## Crystals of two elements: mean nearest-neighbour distance and elastic constant C44

For 6 crystals of two elements, the table gives the mean nearest-neighbour distance and elastic constant C44 as calculated with PET-OMAD-S in UPET 0.3.1.

\begin{tabular}{lrrr}
\hline
crystal & structure & mean nearest-neighbour distance (Å) & C44 (GPa) \\
\hline
Al3Rh & P-6m2 & 2.5915 & 31.8 \\
NbNi3 & I4/mmm & 2.5411 & 122.5 \\
Hf2Au & I4/mmm & 2.9424 & 82.3 \\
NbCu & CsCl type & 2.6765 & 53.6 \\
CaCu5 & P6/mmm & 2.5372 & 47.6 \\
CaSi2 & P4\_132 & 2.5915 & 24.4 \\
\hline
\end{tabular}

At 2.9424 Å, the mean nearest-neighbour distance of Hf2Au is the largest in the table. At 2.5372 Å, that of CaCu5 is the smallest. In this table, elastic constant C44 and mean nearest-neighbour distance show no clear relation.